Crystals that contain antimony, calculated maximum zone-centre phonon frequency without LO shift and effective electron mass

The table below lists the maximum zone-centre phonon frequency without LO shift and effective electron mass of 9 crystals that contain antimony, calculated with PBEsol in Quantum ESPRESSO.

```
crystal             max. phonon at Γ, no LO shift (cm⁻¹)  electron mass (mₑ)
Li2TaSbO6 (R3)                                       841               0.702
CsSbF6 (R-3)                                         612               0.886
RbSbF6 (R-3)                                         614               0.868
AlGa2SbP2 (Cm)                                       426               0.235
Sb2O3 (Pccn)                                         654               0.520
Al3InSb2As2 (Pmm2)                                   347               0.074
Al2GaSb2As (I-4m2)                                   345               0.055
Cs3Sb (Fm-3m)                                         74               0.161
Al4SbAs2P (P-42m)                                    389               0.178
```

The effective electron mass was largest for CsSbF6 (0.886 mₑ) and smallest for Al2GaSb2As (0.055 mₑ). In most cases, the crystals with the larger effective electron mass also showed the higher maximum zone-centre phonon frequency without LO shift.

CsSbF6 and Li2TaSbO6 went against this trend. CsSbF6 had the larger effective electron mass of the two (0.886 mₑ against 0.702 mₑ), yet its maximum zone-centre phonon frequency without LO shift was lower: 612 cm⁻¹ against 841 cm⁻¹. The mean effective electron mass was 0.135 mₑ among the 4 crystals that contain aluminium and 0.627 mₑ among the rest.

Whether each of these crystals could be synthesised was outside what the calculations showed. Some had been proposed only on paper.